## Point defects in crystals that contain niobium and their computed change in volume per atom, substitution energy, distance to the site's neighbours and maximum gap near the Fermi level

The table lists change in volume per atom, substitution energy, distance to the site's neighbours and maximum gap near the Fermi level for 7 point defects in crystals that contain niobium. All values were calculated with PBE in VASP 6.6.1.

| crystal | crystal structure | defect | change in volume (%) | substitution energy (eV) | mean distance to neighbours (Å) | max. gap near the Fermi level (eV) |
|---|---|---|---|---|---|---|
| NbFeO4 | Cmmm | F-doped, cell of 36 atoms | 1.28 | −1.1 | 2.2207 | 0.463 |
| KNbSe2 | P6_3/mmc | As-doped, −2% biaxial strain in the (0001) plane, cell of 32 atoms | 0.21 | 1.3 | 2.6225 | 0.715 |
| Li2NbBiO6 | R3 | Ti-doped, cell of 40 atoms | −1.06 | 1.6 | 2.0034 | 1.430 |
| TaNbO5 | Pmm2 | Ti-doped, cell of 28 atoms | 0.20 | 1.3 | 1.9825 | 1.798 |
| TaNbB2O8 | I-4m2 | W-doped, cell of 48 atoms | 0.11 | 3.8 | 2.0718 | 2.298 |
| K2TaNbO6 | R3m | Zr-doped, cell of 40 atoms | 1.66 | 0.2 | 2.1049 | 2.300 |
| LiNbO3 | R3c | W-doped, cell of 40 atoms | −0.45 | 2.8 | 1.9205 | 2.756 |

Crystals with a larger change in volume per atom mostly have a lower substitution energy. One exception involves W-doped TaNbB2O8 and Ti-doped Li2NbBiO6. Of the two, W-doped TaNbB2O8 has the larger change in volume per atom, 0.11 % to −1.06 %. Its substitution energy, at 3.8 eV, is higher than the 1.6 eV of Ti-doped Li2NbBiO6. The largest change in volume per atom belongs to Zr-doped K2TaNbO6. The smallest belongs to Ti-doped Li2NbBiO6. The defect energies refer to the pure elements as the source and sink of atoms. The defects carry no charge.